### A table of longitudinal speed of sound, lattice parameter a, elastic constant C44 and Debye temperature for crystals with the cubic perovskite structure

For 11 crystals with the cubic perovskite structure, the following table gives the longitudinal speed of sound, lattice parameter a, elastic constant C44 and Debye temperature as calculated with PBEsol in Quantum ESPRESSO.

```
crystal  longitudinal speed of sound (km/s)   a (Å)  C44 (GPa)  elastic Debye temperature (K)
CsHgBr3                                2.74  5.5385       7.94                         136.36
CsPbCl3                                3.03  5.6106       4.76                         157.33
CsCdH3                                 3.74  4.2331      37.06                         296.72
KBiO3                                  5.36  4.2252      50.11                         435.35
ScInO3                                 6.02  4.0018      22.54                         397.23
LiSrH3                                 6.08  3.7498      49.24                         602.43
CaWO3                                  6.17  3.9338      14.61                         377.53
PbTiO3                                 6.23  3.9169     101.14                         498.19
ZrCdO3                                 6.42  4.0901      38.85                         445.33
SrMnO3                                 7.64  3.7870     119.23                         663.23
LiNbO3                                 9.02  3.9234      65.30                         718.98
```

As a rule of thumb, the Debye temperature tends to be lower where the lattice parameter a is larger. There are exceptions. KBiO3 goes against this: its lattice parameter a is larger than that of CaWO3 (4.2252 Å against 3.9338 Å), yet its Debye temperature is higher (435.35 K against 377.53 K). With lattice parameter a values of 3.9338 Å and 3.9234 Å, CaWO3 and LiNbO3 are hard to tell apart, but their Debye temperature of 377.53 K and 718.98 K sets them clearly apart.